For 6 crystals that contain sulfur, the density of states near the Fermi level, Debye temperature and maximum zone-centre phonon frequency without LO shift were calculated with PBE, using GPAW, and are collected in the table that follows.

```
crystal	structure	DOS within 0.2 eV of the Fermi level (states/eV per atom)	elastic Debye temperature (K)	max. phonon at Γ, no LO shift (cm⁻¹)
Hg2SeS	R-3m	0.466	161.12	174.14
Ga3SbS4	I4/mmm	0.478	268.33	188.88
YPbPS	P4/mmm	0.057	296.76	197.04
MnS	rock salt	0.532	390.77	232.63
LaS	rock salt	0.586	302.82	252.86
ScS	rock salt	0.540	496.21	304.25
```

Of the crystals in the table, ScS has the highest Debye temperature, at 496.21 K, and Hg2SeS the lowest, at 161.12 K. A general tendency may be observed here: the higher the Debye temperature, the higher, as a rule, the maximum zone-centre phonon frequency without LO shift. Consider, as a counterexample, MnS and LaS. The Debye temperature is 390.77 K for MnS and 302.82 K for LaS, whereas the maximum zone-centre phonon frequency without LO shift is 232.63 cm⁻¹ and 252.86 cm⁻¹, so the maximum zone-centre phonon frequency without LO shift of MnS is lower despite its higher Debye temperature.